Crystals of space group P-6m2 that contain silver: mean nearest-neighbour distance and density of states near the Fermi level

The table gives calculated values for 13 crystals of space group P-6m2 that contain silver. It shows the mean nearest-neighbour distance and density of states near the Fermi level. We used PBE in VASP 6.6.1 for all of them.

| crystal | mean nearest-neighbour distance (Å) | DOS within 0.2 eV of the Fermi level (states/eV per atom) |
|---|---|---|
| Sr2AgAuP2 | 2.7942 | 0.033 |
| Na2AgSbO4 | 2.1153 | 0.233 |
| Zn2AgAuPd2 | 2.6354 | 0.278 |
| Mg2Zn2AgAu | 2.7310 | 0.283 |
| Mg2In3Ag3 | 2.9980 | 0.298 |
| Na2Zn2AgAu | 2.8350 | 0.322 |
| Al2In3Ag3 | 2.8841 | 0.345 |
| Al6NiAg | 2.5440 | 0.507 |
| CdNi2Ag2Ge | 2.6118 | 0.538 |
| CoCuAg2 | 2.7539 | 0.706 |
| LaCuAg | 2.8517 | 0.716 |
| Ni3AgBi | 2.5094 | 0.767 |
| LaAgAu | 2.9573 | 0.814 |

In this table, the mean nearest-neighbour distance and the density of states near the Fermi level do not seem to be related. Of all the crystals, Mg2In3Ag3 has the largest mean nearest-neighbour distance (2.9980 Å). Na2AgSbO4 has the smallest mean nearest-neighbour distance (2.1153 Å).